## Computed minimum optical phonon frequency, maximum zone-centre phonon frequency without LO shift and shear modulus of crystals that contain platinum

Below are the minimum optical phonon frequency, maximum zone-centre phonon frequency without LO shift and shear modulus of 6 crystals that contain platinum. Every value was computed with MACE-MPA-0 using MACE 0.3.16.

| crystal | structure | min. optical phonon at Γ (cm⁻¹) | max. phonon at Γ, no LO shift (cm⁻¹) | shear modulus (GPa) |
|---|---|---|---|---|
| CoNi2PtSi4 | Pm | 96.44 | 390.8 | 80 |
| Zr4PtSi3 | Pm | 92.53 | 355.2 | 72 |
| FePd2Pt3 | Pmmm | 32.07 | 195.7 | 71 |
| NiPt7Si5Ge3 | Pm | 31.41 | 362.1 | 59 |
| CoNiPtSi6 | Imm2 | 77.26 | 361.9 | 38 |
| LiAu2Pt | P2/m | 30.36 | 311.5 | 34 |

- The shear modulus ranges from 34 GPa for LiAu2Pt up to 80 GPa for CoNi2PtSi4.
- A higher shear modulus tends to go with a higher minimum optical phonon frequency, although not in every case.
- Comparing FePd2Pt3 and CoNiPtSi6 shows an exception. The shear modulus is higher for FePd2Pt3 (71 GPa) than for CoNiPtSi6 (38 GPa). The minimum optical phonon frequency, however, is lower for FePd2Pt3 (32.07 cm⁻¹) than for CoNiPtSi6 (77.26 cm⁻¹).